**Values of formation energy, volume per atom and density in crystals that contain yttrium**

This table covers 14 crystals that contain yttrium. Their formation energy, volume per atom and density were obtained from calculations with SevenNet-l3i5 in SevenNet. The mean atomic mass is determined by the formula and is independent of the calculations.

| crystal | structure | formation energy (eV/atom) | mean atomic mass (u) | volume per atom (Å³) | density (g/cm³) |
|---|---|---|---|---|---|
| LaY5Ta2O14 | C2/m | -3.39 | 53.2 | 13.748 | 6.4 |
| YScO3 | C2/m | -3.45 | 36.4 | 13.903 | 4.3 |
| LuYAl2O6 | P-3m1 | -3.28 | 41.4 | 11.749 | 5.8 |
| YScBi2O6 | P3m1 | -2.24 | 64.8 | 14.196 | 7.6 |
| YCd4PO4 | P4/mmm | -1.25 | 63.4 | 16.937 | 6.2 |
| YGe | Cmcm | -0.91 | 80.8 | 22.990 | 5.8 |
| Y2ScAl2N5 | R3m | -1.30 | 34.7 | 14.440 | 4.0 |
| YCu2SiGe | I4mm | -0.56 | 63.3 | 16.406 | 6.4 |
| KYNb2O6 | I-42m | -2.56 | 41.0 | 13.015 | 5.2 |
| Y2InN3 | Immm | -1.05 | 55.8 | 14.287 | 6.5 |
| LuYAl2O6 | R32 | -3.30 | 41.4 | 10.230 | 6.7 |
| BaYAs | I4/mmm | -0.67 | 100.4 | 29.262 | 5.7 |
| NaYGe2O6 | P4/mmm | -2.07 | 35.3 | 10.756 | 5.5 |
| YNbO4 | P-4m2 | -2.85 | 41.0 | 11.778 | 5.8 |

Among the crystals listed, BaYAs has the largest volume per atom, at 29.262 Å³, and LuYAl2O6 (R32) the smallest volume per atom, at 10.230 Å³. A larger volume per atom tends to go with a higher formation energy, although not in every case. Take YScO3 and NaYGe2O6. The volume per atom of YScO3 is larger, 13.903 Å³ against 10.756 Å³, but its formation energy, -3.45 eV/atom, is lower than that of NaYGe2O6, -2.07 eV/atom. The mean volume per atom is 12.924 Å³ for the 9 crystals that contain oxygen and 19.477 Å³ for all other crystals in the table. YScBi2O6 and Y2InN3 have nearly the same volume per atom (14.196 Å³ and 14.287 Å³) but clearly different values of the formation energy, at -2.24 eV/atom and -1.05 eV/atom.